For 8 crystals that contain chlorine, the table gives the density and band gap. These are calculated values, obtained with r2SCAN+rVV10 in the unnamed code. Unlike the other columns, the mean atomic mass comes from the formula alone and needs no calculation.

```json
[
  {"crystal": "Y2Bi2NCl", "structure": "P3m1", "density (g/cm³)": 7.3, "band gap (eV)": 0.00, "mean atomic mass (u)": 107.5},
  {"crystal": "Cu2ReCl6", "structure": "R-3", "density (g/cm³)": 4.6, "band gap (eV)": 0.83, "mean atomic mass (u)": 58.4},
  {"crystal": "ZrSnN2Cl2", "structure": "Pmm2", "density (g/cm³)": 4.4, "band gap (eV)": 1.92, "mean atomic mass (u)": 51.5},
  {"crystal": "HfCl4", "structure": "P2/c", "density (g/cm³)": 4.0, "band gap (eV)": 4.31, "mean atomic mass (u)": 64.1},
  {"crystal": "SrCaNCl", "structure": "R3m", "density (g/cm³)": 3.6, "band gap (eV)": 2.36, "mean atomic mass (u)": 44.3},
  {"crystal": "CoCl2", "structure": "CdI2 type", "density (g/cm³)": 3.5, "band gap (eV)": 1.50, "mean atomic mass (u)": 43.3},
  {"crystal": "MgCl2", "structure": "R-3m", "density (g/cm³)": 2.4, "band gap (eV)": 6.35, "mean atomic mass (u)": 31.7},
  {"crystal": "SiHCl2", "structure": "P2_1/c", "density (g/cm³)": 1.8, "band gap (eV)": 4.96, "mean atomic mass (u)": 25.0}
]
```

The density mostly runs against the band gap. Crystals whose band gap is larger generally show a lower density. HfCl4 runs against this trend. Its band gap is larger than that of CoCl2 (4.31 eV against 1.50 eV), yet its density is higher (4.0 g/cm³ against 3.5 g/cm³). The band gap spans a range from 0.00 eV for Y2Bi2NCl up to 6.35 eV for MgCl2, which mark the smallest and largest values in the set.